Listed below are 14 films with (010) faces with their electron affinity, minimum direct gap and ionisation energy, as obtained from LAK calculations in VASP. Lattice parameters and atomic positions come from an earlier relaxation with r2SCAN.

| crystal | crystal structure | film | electron affinity (eV) | minimum direct gap (eV) | ionisation energy (eV) |
|---|---|---|---|---|---|
| PbF2(010) | Pnma | 7.7 Å | 1.93 | 4.9 | 6.9 |
| BaCSNCl(010) | P2_1/m | 4.6 Å | 2.13 | 4.6 | 6.8 |
| PbSO3(010) | P2_1/m | 8.1 Å | 3.45 | 2.9 | 6.3 |
| BiSI(010) | Pnma | 4.2 Å | 3.93 | 2.7 | 6.7 |
| SiO2(010) | Cc | 13.1 Å | 4.38 | 2.3 | 6.7 |
| NaNO2(010) | Imm2 | 8.1 Å | 4.39 | 2.3 | 6.6 |
| HfO2(010) | P2_1/c | 10.3 Å | 1.87 | 2.0 | 3.9 |
| Al2GaInN4(010) | Cm | 8.1 Å | 3.72 | 2.0 | 5.7 |
| AlAgO2(010) | Pna2_1 | 3.4 Å | 4.40 | 1.9 | 6.3 |
| Al4GaSb5(010) | Imm2 | 10.9 Å | 3.97 | 1.6 | 4.9 |
| Al2GaSb3(010) | Imm2 | 19.6 Å | 3.87 | 1.5 | 4.9 |
| Sc4AlN5(010) | Immm | 6.7 Å | 2.81 | 1.1 | 3.9 |
| Al2Ga3InSb6(010) | Cm | 6.6 Å | 4.53 | 0.7 | 4.9 |
| GaIn2Sb3(010) | Imm2 | 20.3 Å | 4.00 | 0.6 | 4.6 |

A higher ionisation energy mostly goes with a larger minimum direct gap in this set. The tendency does not hold in every case. Compare Al2GaSb3(010) and HfO2(010): the former has the higher ionisation energy (4.9 eV against 3.9 eV), but its minimum direct gap is smaller (1.5 eV against 2.0 eV). GaIn2Sb3(010) has the smallest minimum direct gap in the table, at 0.6 eV. The largest minimum direct gap, 4.9 eV, is found for PbF2(010).